### Debye temperature and Poisson's ratio of crystals that contain cobalt

For 8 crystals that contain cobalt, the table gives the Debye temperature and Poisson's ratio as obtained from MACE-MPA-0 calculations carried out with MACE.

```
crystal	structure	elastic Debye temperature (K)	Poisson's ratio
CoPt	Pmma	336.6	0.3260
AlCo2Ag	P4/mmm	371.9	0.3215
ScVMnCo	P4mm	390.3	0.3323
HfAlCo2	P4/mmm	397.0	0.3012
Ti3Co3Si2Sn	P-62m	447.6	0.3148
ZrHfCo4Si3Ge	Amm2	468.1	0.2840
Co2Ni	P4/nmm	505.4	0.2900
FeCoB2	Cc	757.8	0.2579
```

If the crystals are compared in pairs, the one with the higher Debye temperature mostly has the lower Poisson's ratio. ScVMnCo and CoPt go against this trend. ScVMnCo has the higher Debye temperature of the two (390.3 K against 336.6 K), yet its Poisson's ratio, 0.3323, is higher than that of CoPt, 0.3260. The highest Poisson's ratio in the table belongs to ScVMnCo (0.3323), the lowest to FeCoB2 (0.2579).